## Calculated transverse speed of sound, Young's modulus and Poisson's ratio of crystals that contain indium

The following table contains calculated values of the transverse speed of sound, Young's modulus and Poisson's ratio for 11 crystals that contain indium. The calculations were carried out in MACE with MACE-MPA-0.

```
crystal              transverse speed of sound (km/s)  Young's modulus (GPa)  Poisson's ratio
InPd5 (P-62m)                                     2.0                 118.36             0.36
YAl2Ga4InN8 (Cm)                                  3.6                 176.87             0.29
Na7InO4 (Cmmm)                                    3.0                  56.92             0.25
InAlN2 (P-4m2)                                    3.7                 190.54             0.30
In3Ni2Ag (Cmmm)                                   2.1                  94.01             0.30
AlInB2O6 (R-3)                                    4.7                 251.15             0.27
In3Ag2Au3Pd4 (Imm2)                               1.5                  80.85             0.38
Na2AlInSi4O12 (C2)                                4.1                 156.34             0.26
In2AsP (P3m1)                                     2.2                  65.42             0.31
In3Au (Immm)                                      0.8                  15.73             0.44
AlIn4AsP4 (Imm2)                                  2.6                  78.49             0.31
```

Of the crystals listed, AlInB2O6 has the highest Young's modulus, at 251.15 GPa, and In3Au the lowest, at 15.73 GPa. For most entries, a higher transverse speed of sound is accompanied by a higher Young's modulus. An exception is found in Na7InO4 and InPd5: Na7InO4 has the higher transverse speed of sound of the two (3.0 km/s against 2.0 km/s), yet its Young's modulus is lower than that of InPd5 (56.92 GPa against 118.36 GPa). The tendency is also not followed by In2AsP and In3Ag2Au3Pd4. For In2AsP, the transverse speed of sound (2.2 km/s) is higher than for In3Ag2Au3Pd4 (1.5 km/s), but the Young's modulus (65.42 GPa) is lower than for In3Ag2Au3Pd4 (80.85 GPa). For the 5 crystals that contain aluminium, the mean Young's modulus is 170.68 GPa. For the remaining crystals it is 71.88 GPa.